## Table of maximum zone-centre phonon frequency without LO shift, heat capacity at 300 K and linear thermal expansion coefficient at 300 K for crystals of space group P4/mmm

The table lists maximum zone-centre phonon frequency without LO shift, heat capacity at 300 K and linear thermal expansion coefficient at 300 K for 13 crystals of space group P4/mmm, all calculated with PET-OMAD-S in UPET.

| crystal | max. phonon at Γ, no LO shift (cm⁻¹) | isobaric heat capacity at 300 K (J/(K·mol of atoms)) | linear thermal expansion at 300 K (×10⁻⁶/K) |
|---|---|---|---|
| Cd3SnTe4 | 127.14 | 25 | 19.86 |
| K2IBr | 128.14 | 26 | 42.62 |
| CaPbTe2 | 148.76 | 25 | 16.98 |
| TaPt | 159.53 | 24 | 7.69 |
| Hg2Ir | 187.46 | 25 | 8.63 |
| RhIr | 203.81 | 24 | 6.49 |
| AgRu3 | 210.29 | 24 | 9.82 |
| VPt | 232.47 | 24 | 7.91 |
| TiRu6W | 232.71 | 24 | 8.28 |
| K2PtBr4 | 233.93 | 26 | 50.72 |
| CaCdO2 | 395.71 | 22 | 12.13 |
| MgZnO2 | 504.94 | 21 | 14.10 |
| ZrTiN2 | 578.17 | 19 | 8.17 |

In most pairs of crystals, the one with the higher maximum zone-centre phonon frequency without LO shift had the lower heat capacity at 300 K. Against this tendency, K2PtBr4 had a higher maximum zone-centre phonon frequency without LO shift than TaPt (233.93 cm⁻¹ and 159.53 cm⁻¹) but a higher heat capacity at 300 K (26 J/(K·mol of atoms) and 24 J/(K·mol of atoms)). Of the crystals listed, ZrTiN2 had the highest maximum zone-centre phonon frequency without LO shift, 578.17 cm⁻¹, and Cd3SnTe4 the lowest maximum zone-centre phonon frequency without LO shift, 127.14 cm⁻¹.